**Calculated band gaps of crystals that contain scandium**

Below are 6 crystals that contain scandium with their band gaps. The values come from calculations with optB88-vdW, run in VASP 6.6.1. The structures were not relaxed with the method used here. They were relaxed with LDA first. The mean atomic mass comes from the chemical formula, not from the calculations.

```
crystal	structure	mean atomic mass (u)	band gap (eV)
Ba2ScNbO6	P4/mmm	50.85	0.51
Ba4Sc2TaNbO12	I4/mmm	55.25	0.76
Ba2ScTaO6	P4/mmm	59.66	1.09
Sc2InN3	P3m1	41.13	1.86
ScGa2N3	P3m1	37.74	2.40
ScNbSiGeO8	I-4m2	30.55	3.27
```

A larger band gap goes with a lower mean atomic mass in most cases here. Ba2ScTaO6 and Ba2ScNbO6 go against this. The band gap of Ba2ScTaO6 is larger, 1.09 eV against 0.51 eV. Yet its mean atomic mass is higher, 59.66 u against 50.85 u. At 3.27 eV, the band gap of ScNbSiGeO8 is the largest here. The band gap of Ba2ScNbO6, 0.51 eV, is the smallest. The 3 crystals that contain barium have a mean band gap of 0.79 eV. The rest average 2.51 eV.

These calculations do not tell whether each crystal can be made. Some of them exist only on paper.